Volume per atom, Young's modulus, longitudinal speed of sound and elastic constant C33 across crystals of space group P-3m1

Computed with PBEsol (Quantum ESPRESSO): volume per atom, Young's modulus, longitudinal speed of sound and elastic constant C33 for 11 crystals of space group P-3m1.

```json
[
  {"crystal": "KTlBr2", "volume per atom (Å³)": 35.110, "Young's modulus (GPa)": 18.65, "longitudinal speed of sound (km/s)": 2.40, "C33 (GPa)": 31.41},
  {"crystal": "HfTi2N3", "volume per atom (Å³)": 10.030, "Young's modulus (GPa)": 457.13, "longitudinal speed of sound (km/s)": 7.82, "C33 (GPa)": 493.04},
  {"crystal": "SrZn2N2", "volume per atom (Å³)": 13.160, "Young's modulus (GPa)": 204.72, "longitudinal speed of sound (km/s)": 6.15, "C33 (GPa)": 234.00},
  {"crystal": "SrZn2As2", "volume per atom (Å³)": 21.758, "Young's modulus (GPa)": 86.07, "longitudinal speed of sound (km/s)": 4.37, "C33 (GPa)": 109.64},
  {"crystal": "AlGa2N3", "volume per atom (Å³)": 9.045, "Young's modulus (GPa)": 413.48, "longitudinal speed of sound (km/s)": 8.58, "C33 (GPa)": 565.10},
  {"crystal": "Ba3SeS2", "volume per atom (Å³)": 32.974, "Young's modulus (GPa)": 62.92, "longitudinal speed of sound (km/s)": 4.08, "C33 (GPa)": 67.31},
  {"crystal": "Ca2MgO3", "volume per atom (Å³)": 12.128, "Young's modulus (GPa)": 199.89, "longitudinal speed of sound (km/s)": 8.19, "C33 (GPa)": 252.45},
  {"crystal": "SrAg2S2", "volume per atom (Å³)": 21.258, "Young's modulus (GPa)": 71.21, "longitudinal speed of sound (km/s)": 4.22, "C33 (GPa)": 102.50},
  {"crystal": "Ti2CN4", "volume per atom (Å³)": 10.328, "Young's modulus (GPa)": 79.23, "longitudinal speed of sound (km/s)": 7.67, "C33 (GPa)": 382.87},
  {"crystal": "YGaCu2O4", "volume per atom (Å³)": 13.095, "Young's modulus (GPa)": 96.74, "longitudinal speed of sound (km/s)": 5.72, "C33 (GPa)": 368.77},
  {"crystal": "La2S3", "volume per atom (Å³)": 25.590, "Young's modulus (GPa)": 58.29, "longitudinal speed of sound (km/s)": 4.32, "C33 (GPa)": 56.66}
]
```

- Crystals with a larger volume per atom mostly have a lower elastic constant C33.
- SrZn2As2 and SrAg2S2 go against this: SrZn2As2 has the larger volume per atom (21.758 Å³ vs 21.258 Å³), yet its elastic constant C33 is higher (109.64 GPa vs 102.50 GPa).
- KTlBr2 has the largest volume per atom (35.110 Å³), AlGa2N3 the smallest (9.045 Å³).
- For the 4 entries that contain nitrogen, the volume per atom averages 10.641 Å³. The remaining ones average 23.130 Å³.